Here are 9 crystals that contain hydrogen together with their minimum direct gap and density. These values are calculated, not measured: the method is SCAN, and the program is VASP. Unlike the other columns, the mean atomic mass was not calculated with the method above but worked out from the formula.

| crystal | structure | minimum direct gap (eV) | mean atomic mass (u) | density (g/cm³) |
|---|---|---|---|---|
| SrAlSnH | P3m1 | 1.402 | 58.58 | 4.3 |
| SrAlSiH | P3m1 | 1.478 | 35.92 | 3.1 |
| SrAlGeH | P3m1 | 1.486 | 47.06 | 4.0 |
| BaH2 | fluorite | 2.335 | 46.45 | 3.6 |
| ScH2F | P4/mmm | 2.661 | 16.49 | 1.8 |
| SrH2 | fluorite | 3.260 | 29.88 | 3.0 |
| AlH2F | P4/mmm | 4.462 | 12.00 | 2.0 |
| RbZn2BH2O3 | R32 | 4.777 | 30.78 | 3.7 |
| AlHO2 | Pmn2_1 | 6.974 | 15.00 | 3.6 |

Now compare mean atomic mass with density. On the whole, the crystals with a higher mean atomic mass are also the ones whose density is higher. Compare SrH2 and AlHO2. SrH2 has the higher mean atomic mass, 29.88 u against 15.00 u. But its density, 3.0 g/cm³, is lower than the 3.6 g/cm³ of AlHO2.

Although its atoms are heavier, SrH2 is the less dense of the two, because they take up more room: 16.664 Å³ per atom against 6.965 Å³ for AlHO2. The highest density in the table belongs to SrAlSnH (4.3 g/cm³). The lowest belongs to ScH2F (1.8 g/cm³).